# Data set of films with (010) faces that contain nitrogen with electron affinity, ionisation energy and minimum direct gap

With HSE06@PBE in GPAW 26.7.0, the electron affinity, ionisation energy and minimum direct gap were calculated for 12 films with (010) faces that contain nitrogen. The table collects the results. For the crystal structures, a prior relaxation with PBEsol was used.

\begin{tabular}{lrrrrr}
\hline
crystal & crystal structure & film & electron affinity (eV) & ionisation energy (eV) & minimum direct gap (eV) \\
\hline
Ga3AlN4(010) & Cm & 6.3 Å & 3.5 & 6.778 & 3.332 \\
AlB3PN3(010) & Cm & 5.6 Å & 3.2 & 6.130 & 2.970 \\
Al3InN4(010) & Cm & 4.8 Å & 3.8 & 6.100 & 2.325 \\
Si2CN4(010) & P2\_1/m & 4.1 Å & 4.4 & 6.415 & 2.179 \\
GeSnN2(010) & Ima2 & 11.5 Å & 3.6 & 4.766 & 1.628 \\
KCSN(010) & Pbcm & 13.1 Å & 1.3 & 6.640 & 5.375 \\
K4TeC4S3N4(010) & – & 13 Å, Te at the surface & 1.5 & 6.094 & 4.626 \\
Ta3N5(010) & Cmcm & 10.2 Å & 4.3 & 6.856 & 2.587 \\
ZnSiN2(010) & Pna2\_1 & 9.4 Å & 3.1 & 7.114 & 4.173 \\
Si6P2N4O3(010) & – & 8 Å, P at the surface & 3.5 & 5.944 & 2.416 \\
Ga2AsN(010) & Cm & 5.3 Å & 3.9 & 5.917 & 2.298 \\
NbNO(010) & P2\_1/c & 7.5 Å & 1.9 & 3.841 & 1.936 \\
\hline
\end{tabular}

- On the whole, ionisation energy follows minimum direct gap: where the minimum direct gap is larger, the ionisation energy tends to be higher.
- Against this tendency, K4TeC4S3N4(010) has a larger minimum direct gap than Ta3N5(010) (4.626 eV against 2.587 eV) but a lower ionisation energy (6.094 eV against 6.856 eV).
- Of all entries, KCSN(010) has the largest minimum direct gap (5.375 eV) and GeSnN2(010) the smallest (1.628 eV).